**Table of electron affinity and minimum direct gap for single layers**

Calculated values of electron affinity and minimum direct gap are tabulated for 7 single layers. The method is rSCAN and the program VASP 6.6.1.

```
crystal  electron affinity (eV)  minimum direct gap (eV)
TiS2                       5.81                      0.6
AlSb                       4.01                      1.9
CuCl                       3.87                      2.0
AlAs                       3.49                      2.7
CuBr                       3.46                      2.0
AlP                        2.83                      3.0
AlN                        2.22                      4.1
```

- The minimum direct gap ranges from 0.6 eV for TiS2 to 4.1 eV for AlN.
- The minimum direct gap tends to fall as the electron affinity rises.
- AlAs and CuBr go against this: AlAs has the larger electron affinity (3.49 eV against 3.46 eV), yet its minimum direct gap is larger (2.7 eV against 2.0 eV).